Below are 11 crystals of space group Cm. The columns give their density, density of states near the Fermi level and mean nearest-neighbour distance. These values come from PBE calculations in GPAW. Mean atomic mass is taken from the formula. It is not part of the computed results.

```
crystal        density (g/cm³)  DOS within 0.2 eV of the Fermi level (states/eV per atom)  mean nearest-neighbour distance (Å)  mean atomic mass (u)
TaSi3Ge2C2                 6.1                                                        0.2                               2.0562                    54
Cu2As2TeSe2S3              4.2                                                        0.3                               2.3503                    66
Si3Ge3Sn2                  4.4                                                        0.0                               2.4814                    67
CuAgGeSe3                  5.5                                                        0.2                               2.4499                    80
WMo4As3P2                  9.1                                                        0.5                               2.4863                    85
Ge9Pb                      5.6                                                        0.1                               2.5215                    86
W2Si3Ge                   10.3                                                        0.1                               2.6223                    87
Ta2SbPS2                   8.2                                                        0.3                               2.5166                    96
TiTa5N3                   13.8                                                        0.3                               2.1394                   111
Ag2Bi2Te3S3                6.0                                                        0.3                               2.6280                   111
TaBiSe4                    6.8                                                        0.3                               2.6356                   118
```

The mean nearest-neighbour distance ranges from 2.0562 Å to 2.6356 Å. The low end is TaSi3Ge2C2. The high end is TaBiSe4. Crystals with a larger mean nearest-neighbour distance mostly have a higher mean atomic mass as well. This is a tendency, not a strict rule. An exception: WMo4As3P2 has a mean nearest-neighbour distance of 2.4863 Å, above the 2.1394 Å of TiTa5N3. Its mean atomic mass, 85 u, is lower than the 111 u of TiTa5N3. The mean nearest-neighbour distance hardly differs between W2Si3Ge and TaBiSe4. It is 2.6223 Å and 2.6356 Å. The mean atomic mass is clearly different, at 87 u and 118 u.